Each of the 11 crystals that contain selenium in this table has its bulk modulus, Young's modulus and Poisson's ratio given, calculated with PET-MAD-S 1.6+D3(BJ) in UPET.

```json
[
  {"crystal": "WMoSe2S2 (P-6m2)", "bulk modulus (GPa)": 60.0, "Young's modulus (GPa)": 106.29, "Poisson's ratio": 0.2047},
  {"crystal": "ZrHf3Se8 (P-1)", "bulk modulus (GPa)": 32.8, "Young's modulus (GPa)": 54.77, "Poisson's ratio": 0.2220},
  {"crystal": "BiSbSe3 (R3m)", "bulk modulus (GPa)": 36.4, "Young's modulus (GPa)": 52.43, "Poisson's ratio": 0.2602},
  {"crystal": "Ga2SeS (Cm)", "bulk modulus (GPa)": 34.5, "Young's modulus (GPa)": 50.92, "Poisson's ratio": 0.2538},
  {"crystal": "Sb2TeSeS (P2/m)", "bulk modulus (GPa)": 36.1, "Young's modulus (GPa)": 49.93, "Poisson's ratio": 0.2695},
  {"crystal": "Mg2Cd2SeS3 (Pmm2)", "bulk modulus (GPa)": 58.0, "Young's modulus (GPa)": 47.72, "Poisson's ratio": 0.3629},
  {"crystal": "Bi2Sb2TeSe3S2 (Pm)", "bulk modulus (GPa)": 34.4, "Young's modulus (GPa)": 46.92, "Poisson's ratio": 0.2724},
  {"crystal": "Bi2Sb2Te3Se3 (C2/m)", "bulk modulus (GPa)": 32.8, "Young's modulus (GPa)": 45.61, "Poisson's ratio": 0.2683},
  {"crystal": "Mg2Cd2TeSeS2 (Pm)", "bulk modulus (GPa)": 50.3, "Young's modulus (GPa)": 43.77, "Poisson's ratio": 0.3550},
  {"crystal": "In4SeS3 (P3m1)", "bulk modulus (GPa)": 32.1, "Young's modulus (GPa)": 42.14, "Poisson's ratio": 0.2811},
  {"crystal": "Hg4Se3S (P-1)", "bulk modulus (GPa)": 22.1, "Young's modulus (GPa)": 26.56, "Poisson's ratio": 0.3001}
]
```

The Young's modulus ranges from 26.56 GPa for Hg4Se3S up to 106.29 GPa for WMoSe2S2. Crystals with a higher Poisson's ratio mostly have a lower Young's modulus. Compare Mg2Cd2SeS3 and In4SeS3. The Poisson's ratio of Mg2Cd2SeS3 is higher, 0.3629 against 0.2811, but its Young's modulus is higher: 47.72 GPa against 42.14 GPa.